**Crystals of space group Pm: density, volume per atom, density of states near the Fermi level and formation energy**

VASP calculations with PBE provided the density, volume per atom, density of states near the Fermi level and formation energy of the 9 crystals of space group Pm in the table.

| crystal | density (g/cm³) | volume per atom (Å³) | DOS within 0.2 eV of the Fermi level (states/eV per atom) | formation energy (eV/atom) |
|---|---|---|---|---|
| Zr2HfTiSi4 | 6.4 | 16.94 | 0.28 | -0.85 |
| PtIrRu2Si4 | 10.3 | 14.09 | 0.27 | -0.66 |
| CoNi3Si3Ge | 6.5 | 12.48 | 0.29 | -0.46 |
| HfNi3Si3Ge | 7.7 | 13.85 | 0.40 | -0.41 |
| CrCoNi2B4 | 7.0 | 8.10 | 0.51 | -0.33 |
| Zr2Mo2Si3Ge | 6.5 | 17.00 | 0.76 | -0.31 |
| HfW3Si3Ge | 12.0 | 15.37 | 0.44 | -0.10 |
| InCu2Ag | 9.0 | 16.07 | 0.33 | 0.04 |
| ScNbVMo | 6.9 | 17.10 | 1.28 | 0.15 |

- Crystals with a higher density of states near the Fermi level generally have a higher formation energy as well.
- Although CrCoNi2B4 has a higher density of states near the Fermi level than InCu2Ag (0.51 states/eV per atom and 0.33 states/eV per atom), its formation energy of -0.33 eV/atom is lower than the 0.04 eV/atom of InCu2Ag.
- The mean density of states near the Fermi level is 0.41 states/eV per atom for the 6 crystals that contain silicon and 0.71 states/eV per atom for the rest.